The following values of the Fermi velocity and formation energy refer to 10 crystals that contain platinum and were obtained from AM05 calculations performed with SIESTA.

| crystal | mean Fermi velocity (×10⁵ m/s) | formation energy (eV/atom) |
|---|---|---|
| Cu2Pt (P-3m1) | 8.4 | -0.08 |
| NiPt (R-3m) | 3.3 | -0.03 |
| Pd2Pt (P-3m1) | 3.1 | -0.02 |
| FePt (CsCl type) | 3.0 | -0.01 |
| NiPt (CsCl type) | 3.2 | 0.02 |
| Ni2Pt (P-3m1) | 2.8 | 0.03 |
| Fe2Pt (P-3m1) | 2.7 | 0.03 |
| AuPt3 (Cu3Au type) | 4.1 | 0.07 |
| Pt2SeS (P4/mmm) | 10.7 | 0.11 |
| Pt2SeO (P4/mmm) | 7.3 | 0.53 |

The formation energy does not appear to follow the Fermi velocity in any systematic way for the crystals listed here. The highest formation energy in the table belongs to Pt2SeO (0.53 eV/atom), the lowest to Cu2Pt (-0.08 eV/atom).